The table below lists maximum atomic spin moment and maximum gap near the Fermi level for 16 point defects in crystals that contain silicon. All values were calculated with r2SCAN+rVV10 in the unnamed plane-wave code. The geometries come from an earlier relaxation with r2SCAN. That is not the method behind the values here.

```
crystal     crystal structure                                      defect  max. spin moment of an atom (μB)  max. gap near the Fermi level (eV)
SiC                    P6_3mc            C interstitial, cell of 73 atoms                              0.24                               0.838
SiO2                     C2/c                  Bi-doped, cell of 24 atoms                              0.24                               4.131
YScSiO5                    C2            Y interstitial, cell of 33 atoms                              0.38                               4.042
Y2Si2O7                P2_1/m                  Ga-doped, cell of 44 atoms                              0.14                               5.564
SiGe2Sn3N8                 Pm  Sn vacancy (site 1 of 3), cell of 27 atoms                              0.67                               0.609
ScInSi2O7                  C2                Si vacancy, cell of 32 atoms                              1.00                               2.614
MgZnSiO4                 Imma                  In-doped, cell of 56 atoms                              0.06                               3.214
Si2GeN4                    P1  Si vacancy (site 8 of 8), cell of 27 atoms                              0.65                               2.210
MgCdSiSnO6                 R3                Mg vacancy, cell of 69 atoms                              0.12                               2.993
Ti2Pt2SiGe              P-4m2                  Cu-doped, cell of 24 atoms                              0.14                               0.965
CaCdSi2O6                C2/c                Cd vacancy, cell of 39 atoms                              0.25                               4.326
SiGe3O8                  C2/m  Ge vacancy (site 1 of 2), cell of 47 atoms                              0.62                               2.450
LuScSi2O7                  C2           Lu interstitial, cell of 34 atoms                              0.16                               3.828
LiCrSi2O6                C2/c         Si-on-Cr antisite, cell of 40 atoms                              3.06                               1.242
LiSiBO4                   I-4                  Ni-doped, cell of 35 atoms                              1.90                               3.989
SiS2                        –                             4.17% Ga, sheet                              0.13                               1.594
```

The maximum gap near the Fermi level of Ga-doped Y2Si2O7 is the largest here, 5.564 eV. The maximum gap near the Fermi level of the Sn vacancy in SiGe2Sn3N8 is the smallest, 0.609 eV. In this set, the maximum atomic spin moment doesn't follow the maximum gap near the Fermi level in any clear direction.

Split the table by whether the crystals contain oxygen. The 11 that do average 3.490 eV in maximum gap near the Fermi level, the others 1.243 eV. The Y interstitial in YScSiO5 has a maximum gap near the Fermi level of 4.042 eV and Ni-doped LiSiBO4 one of 3.989 eV, nearly the same. The maximum atomic spin moment is 0.38 μB for the Y interstitial in YScSiO5 but 1.90 μB for Ni-doped LiSiBO4.